# Table of minimum optical phonon frequency, maximum zone-centre phonon frequency without LO shift and mean nearest-neighbour distance for crystals of space group Pmm2

Calculations with SevenNet-l3i5 in SevenNet 0.13.0 gave the minimum optical phonon frequency, maximum zone-centre phonon frequency without LO shift and mean nearest-neighbour distance of 16 crystals of space group Pmm2, which are collected in the table below.

| crystal | min. optical phonon at Γ (cm⁻¹) | max. phonon at Γ, no LO shift (cm⁻¹) | mean nearest-neighbour distance (Å) |
|---|---|---|---|
| W3MoO12 | −61 | 977.01 | 1.866 |
| Sr2NbBiO6 | −90 | 741.58 | 2.111 |
| Sr2HfTiO6 | −153 | 740.99 | 2.105 |
| NaZr2BiO6 | −52 | 733.59 | 2.125 |
| TaAlPb2O6 | 21 | 702.53 | 2.108 |
| Hf3NbO8 | 51 | 679.87 | 2.051 |
| SnPbBi2O6 | −160 | 594.34 | 2.162 |
| Ba2ZrTiS6 | −86 | 397.33 | 2.618 |
| Al4NiAg2Ir | 28 | 339.46 | 2.579 |
| Nb4AsP3 | 79 | 332.00 | 2.566 |
| AlCu6Sn | 86 | 279.41 | 2.596 |
| Ga2Cd3Pt3 | 43 | 277.83 | 2.629 |
| ZrNi6Mo | 97 | 257.72 | 2.487 |
| Ni3Ag2AuSn2 | 59 | 187.70 | 2.714 |
| PtIrW2 | 45 | 181.03 | 2.764 |
| NiAg2Sn | 56 | 177.14 | 2.802 |

On the whole, where the maximum zone-centre phonon frequency without LO shift was higher, the mean nearest-neighbour distance was smaller. One exception was Ba2ZrTiS6, whose maximum zone-centre phonon frequency without LO shift of 397.33 cm⁻¹ was higher than the 257.72 cm⁻¹ of ZrNi6Mo, while its mean nearest-neighbour distance, 2.618 Å, was larger than that of ZrNi6Mo, 2.487 Å. Of the crystals in the table, NiAg2Sn had the largest mean nearest-neighbour distance, at 2.802 Å, and W3MoO12 the smallest, at 1.866 Å.

In the table of phonon frequencies, a negative value stood for an imaginary frequency, which meant that the structure was not stable in this form.